The table below lists the Debye temperature, maximum zone-centre phonon frequency without LO shift and Young's modulus of 16 crystals of four elements. All values were calculated with PET-OMat-S in UPET.

| crystal | structure | elastic Debye temperature (K) | max. phonon at Γ, no LO shift (cm⁻¹) | Young's modulus (GPa) |
|---|---|---|---|---|
| SmInRh2Bi | I4mm | 151 | 219.22 | 44 |
| ZnCd4Te3S2 | R3m | 185 | 269.85 | 42 |
| Al3InBi3As | Cm | 201 | 323.17 | 55 |
| Sc2V2CuPt | P4/mmm | 274 | 240.90 | 88 |
| Be2GeSnAs4 | I-4 | 347 | 532.42 | 103 |
| InFe2Co4Ge | P4/nmm | 379 | 271.60 | 164 |
| Al5GaAs3P3 | P3m1 | 427 | 448.52 | 108 |
| Al3Ga3AsP5 | P1 | 444 | 427.44 | 117 |
| YZnFeO4 | R3m | 477 | 626.74 | 150 |
| HfTiCo4Si4 | Cmmm | 490 | 516.56 | 227 |
| ZrHf2TiN4 | P2/m | 545 | 561.86 | 349 |
| Zr3Hf2MoN6 | Cm | 553 | 632.85 | 350 |
| CrCuGe2O6 | R3 | 569 | 635.52 | 205 |
| CaCrB2O6 | R-3 | 597 | 1153.62 | 133 |
| TiNbVSi6 | P2 | 677 | 408.37 | 282 |
| Sc2Al3InN6 | Cm | 743 | 718.74 | 295 |

Across most of the table, the crystals with a higher maximum zone-centre phonon frequency without LO shift are also the ones with a higher Debye temperature. This does not hold for YZnFeO4 and TiNbVSi6. Although YZnFeO4 has the higher maximum zone-centre phonon frequency without LO shift of the two (626.74 cm⁻¹ against 408.37 cm⁻¹), its Debye temperature is lower, at 477 K against 677 K. If only the 3 crystals that contain oxygen are considered, the mean maximum zone-centre phonon frequency without LO shift is 805.29 cm⁻¹. The remaining crystals give a mean of 428.58 cm⁻¹.